Crystals that contain indium and their elastic constant C12, elastic constant C13 and Young's modulus

Below are 8 crystals that contain indium. The columns give their elastic constant C12, elastic constant C13 and Young's modulus. These values come from revPBE calculations in SIESTA.

```
crystal	C12 (GPa)	C13 (GPa)	Young's modulus (GPa)
YIn2N3 (P-3m1)	86.86	70.1	205.9
GaInSb2 (P3m1)	24.00	16.9	54.5
ScInN2 (P-4m2)	59.60	104.2	117.0
GaInCdSe4 (I-4)	21.94	20.6	38.5
ScInN2 (R-3m)	96.82	79.9	249.0
ScInN2 (P4/mmm)	56.08	111.3	266.1
InBP2 (P-4m2)	27.81	55.7	133.8
InBN2 (P-4m2)	61.22	129.9	264.6
```

The elastic constant C13 ranges from 16.9 GPa to 129.9 GPa. The low end is GaInSb2. The high end is InBN2. Crystals with a higher Young's modulus mostly have a higher elastic constant C13 as well. This is a tendency, not a strict rule. YIn2N3 and ScInN2 (P-4m2) go against this tendency. YIn2N3 has the higher Young's modulus, 205.9 GPa against 117.0 GPa. Yet its elastic constant C13 is lower, 70.1 GPa against 104.2 GPa. Among the crystals here, 5 contain nitrogen. For these, the elastic constant C13 averages 99.1 GPa. For all others it averages 31.1 GPa.